### Mean nearest-neighbour distance, band gap, minimum optical phonon frequency and density in a set of crystals of space group R3m that contain oxygen

Below are 6 crystals of space group R3m that contain oxygen. Their mean nearest-neighbour distance, band gap, minimum optical phonon frequency and density come from r2SCAN calculations carried out in the unnamed plane-wave code.

| crystal | mean nearest-neighbour distance (Å) | band gap (eV) | min. optical phonon at Γ (cm⁻¹) | density (g/cm³) |
|---|---|---|---|---|
| BaPbO3 | 2.3234 | 0.0 | 74.91 | 8.244 |
| InGaZnO4 | 1.9811 | 1.8 | 90.07 | 6.395 |
| BaTiO3 | 2.0520 | 2.9 | 170.57 | 5.947 |
| ZnAlGaO4 | 1.9225 | 2.5 | 107.16 | 5.220 |
| ScZnGaO4 | 1.9640 | 2.9 | 105.34 | 5.141 |
| MgZnO2 | 1.9692 | 2.0 | 74.62 | 4.272 |

Comparing any two crystals, the one with the higher minimum optical phonon frequency usually has the larger band gap too. The tendency does not hold for BaPbO3 and MgZnO2. Although BaPbO3 has the higher minimum optical phonon frequency, 74.91 cm⁻¹ compared with 74.62 cm⁻¹, its band gap of 0.0 eV is smaller than the 2.0 eV of MgZnO2. Of all entries, BaTiO3 has the highest minimum optical phonon frequency (170.57 cm⁻¹) and MgZnO2 has the lowest (74.62 cm⁻¹). BaPbO3 and MgZnO2 have nearly the same minimum optical phonon frequency, 74.91 cm⁻¹ and 74.62 cm⁻¹, but clearly different band gaps, 0.0 eV and 2.0 eV. Not all of these crystals have been made, and calculations like these cannot show whether they can be.